**Crystals that contain antimony: calculated transverse speed of sound, formation energy and shear modulus**

For 9 crystals that contain antimony, the transverse speed of sound, formation energy and shear modulus were obtained from PBE calculations in the unnamed plane-wave code and are collected in the following table. No calculation is involved in the mean atomic mass, which is fixed by the formula of each compound.

| crystal | structure | transverse speed of sound (km/s) | mean atomic mass (u) | formation energy (eV/atom) | shear modulus (GPa) |
|---|---|---|---|---|---|
| La4BiSb3 | Pm-3m | 2.1 | 141.2 | -1.221 | 28 |
| SnSb | rock salt | 1.9 | 120.2 | 0.007 | 25 |
| GaIn4Sb5 | I-4m2 | 1.9 | 113.8 | -0.115 | 20 |
| ZnCdSb4 | F222 | 1.6 | 110.8 | 0.005 | 16 |
| AlGa2SbAs2 | Pm | 2.7 | 73.0 | -0.297 | 35 |
| Al3In3Sb2AsP3 | Pmm2 | 2.6 | 69.7 | -0.276 | 30 |
| Al2SbAs | P-4m2 | 2.9 | 62.7 | -0.299 | 34 |
| Na3SbSe3S | R3m | 1.3 | 57.5 | -0.740 | 6 |
| Ba2SbPO6 | Fm-3m | 3.2 | 52.3 | -2.057 | 67 |

Among the crystals considered, Ba2SbPO6 has the highest transverse speed of sound, at 3.2 km/s, while the lowest transverse speed of sound, 1.3 km/s, is obtained for Na3SbSe3S. On the whole, crystals with a higher shear modulus are found to have a higher transverse speed of sound. This tendency does not hold for AlGa2SbAs2 and Al2SbAs. Although AlGa2SbAs2 has the higher shear modulus of the two (35 GPa against 34 GPa), its transverse speed of sound, 2.7 km/s, is lower than that of Al2SbAs, 2.9 km/s. A mean transverse speed of sound of 2.7 km/s is obtained for the 3 crystals that contain aluminium, and one of 2.0 km/s for the remaining crystals.